**Calculated elastic constant C44 and elastic constant C13 of crystals of three elements**

The table lists the elastic constant C44 and elastic constant C13 of 13 crystals of three elements, as calculated with LDA in the unnamed code.

| crystal | structure | C44 (GPa) | C13 (GPa) |
|---|---|---|---|
| Na2MgHg | P6_3/mmc | 8 | 16 |
| TiSnS4 | I-4 | 17 | 21 |
| Sn2SeS3 | R-3m | 26 | 22 |
| Ba3HfO5 | I4/mcm | 42 | 61 |
| Ga2AsP | P3m1 | 45 | 39 |
| Si2Sn3C | I-4m2 | 52 | 58 |
| TaNbC2 | P-6m2 | 67 | 151 |
| AlGa2N3 | P3m1 | 101 | 104 |
| MgSiO3 | R-3 | 111 | 88 |
| Zr5Si2C3 | R-3m | 141 | 115 |
| ZrTiN2 | P4/mmm | 141 | 127 |
| HfTiN2 | P4/mmm | 146 | 124 |
| Mn2FeNi | P4/mmm | 239 | 230 |

The elastic constant C44 broadly follows the elastic constant C13: where the elastic constant C13 is higher, the elastic constant C44 is mostly higher too. One exception concerns TaNbC2 and Zr5Si2C3. The elastic constant C13 is higher for TaNbC2 (151 GPa) than for Zr5Si2C3 (115 GPa), while the elastic constant C44 of TaNbC2, at 67 GPa, is lower than that of Zr5Si2C3, at 141 GPa.